In a series of SIESTA calculations with LDA, the mean nearest-neighbour distance, density and formation energy were determined for 13 crystals of four elements, and the table summarizes the outcome.

| crystal | structure | mean nearest-neighbour distance (Å) | density (g/cm³) | formation energy (eV/atom) |
|---|---|---|---|---|
| RbY2AgF8 | P2_1/m | 2.248 | 4.93 | −3.711 |
| TaNbH2S6 | R3 | 1.960 | 5.00 | −0.744 |
| Ga3SbAs2P2 | Cm | 2.409 | 5.16 | −0.100 |
| AlGa5As2N4 | Cm | 2.022 | 5.72 | −0.630 |
| GaIn2AsN2 | P3m1 | 2.143 | 6.43 | −0.171 |
| Al4Ni2AgRh | P4/mmm | 2.533 | 7.09 | −0.597 |
| Ni2PdRuSi4 | Pm | 2.304 | 7.21 | −0.627 |
| PbBiSbTe4 | I-4m2 | 3.083 | 7.24 | −0.067 |
| MgZrNi2Sb2 | R3m | 2.561 | 7.39 | −0.574 |
| MgHf2ZnO6 | R3 | 2.012 | 8.14 | −3.405 |
| Ni2PdRuGe4 | Pm | 2.376 | 9.13 | −0.328 |
| AuPdSn6Bi2 | P2 | 2.816 | 9.56 | −0.140 |
| HfTa3CN3 | Pm-3m | 2.198 | 15.15 | −1.557 |

On the whole, the mean nearest-neighbour distance is larger where the formation energy is higher, even if not every pair of crystals follows this pattern. Not all crystals follow the trend, as TaNbH2S6 and RbY2AgF8 show. The formation energy is higher for TaNbH2S6 (−0.744 eV/atom versus −3.711 eV/atom), but the mean nearest-neighbour distance of TaNbH2S6, 1.960 Å, is smaller than that of RbY2AgF8, 2.248 Å. The same kind of deviation also occurs for GaIn2AsN2 relative to Al4Ni2AgRh, where a higher formation energy (−0.171 eV/atom versus −0.597 eV/atom) is accompanied by a mean nearest-neighbour distance that is smaller (2.143 Å versus 2.533 Å). The formation energy of PbBiSbTe4, −0.067 eV/atom, is the highest in the set, whereas that of RbY2AgF8, −3.711 eV/atom, is the lowest.